**Calculated band gap, density, formation energy and lattice parameter c of crystals of space group P31m**

Calculations with PBEsol in the unnamed code gave the band gap, density, formation energy and lattice parameter c of the 6 crystals of space group P31m in this table.

```json
[
  {"crystal": "MgCd5O6", "band gap (eV)": 0.174, "density (g/cm³)": 6.168, "formation energy (eV/atom)": -1.2846, "c (Å)": 5.6076},
  {"crystal": "Zn6Se5S", "band gap (eV)": 1.392, "density (g/cm³)": 5.197, "formation energy (eV/atom)": -0.6893, "c (Å)": 6.4776},
  {"crystal": "ZnCd5O6", "band gap (eV)": 0.000, "density (g/cm³)": 6.555, "formation energy (eV/atom)": -1.0851, "c (Å)": 5.6079},
  {"crystal": "Zn6SeS5", "band gap (eV)": 1.972, "density (g/cm³)": 4.432, "formation energy (eV/atom)": -0.7974, "c (Å)": 6.2605},
  {"crystal": "Cd5CuO6", "band gap (eV)": 0.000, "density (g/cm³)": 6.569, "formation energy (eV/atom)": -0.8714, "c (Å)": 5.5887},
  {"crystal": "Cd5NiO6", "band gap (eV)": 0.000, "density (g/cm³)": 6.539, "formation energy (eV/atom)": -0.9008, "c (Å)": 5.5783}
]
```

The density ranges from 4.432 g/cm³ for Zn6SeS5 to 6.569 g/cm³ for Cd5CuO6. As a tendency, the band gap is smaller where the density is higher. Split the table: 3 crystals contain zinc, with a mean density of 5.395 g/cm³. The others average 6.425 g/cm³.